## Calculated volume per atom and elastic constant C33 of crystals that contain hydrogen

Below are 8 crystals that contain hydrogen with their volume per atom and elastic constant C33. All values are calculated, with PBE in SIESTA.

\begin{tabular}{lrrr}
\hline
crystal & structure & volume per atom (Å³) & C33 (GPa) \\
\hline
NaHF2 & R-3m & 12.53 & 82.2 \\
Li2PdH4 & I4/mmm & 9.58 & 65.0 \\
CuH & wurtzite & 7.97 & 172.8 \\
KNaH2 & P4/mmm & 19.12 & 34.8 \\
ZrH2 & I4/mmm & 9.21 & 151.7 \\
CaMgH4 & P4/mmm & 11.00 & 125.2 \\
ScH2F & P4/mmm & 15.35 & 257.9 \\
LaH2F & P4/mmm & 24.90 & 177.0 \\
\hline
\end{tabular}

In this table the largest volume per atom belongs to LaH2F, with 24.90 Å³, and the smallest volume per atom to CuH, with 7.97 Å³. Sorting the crystals by elastic constant C33 does not bring their volume per atom into any recognisable order. I split the table into the 3 crystals that contain fluorine and the others. The mean volume per atom is 17.59 Å³ for the first group and 11.38 Å³ for the second.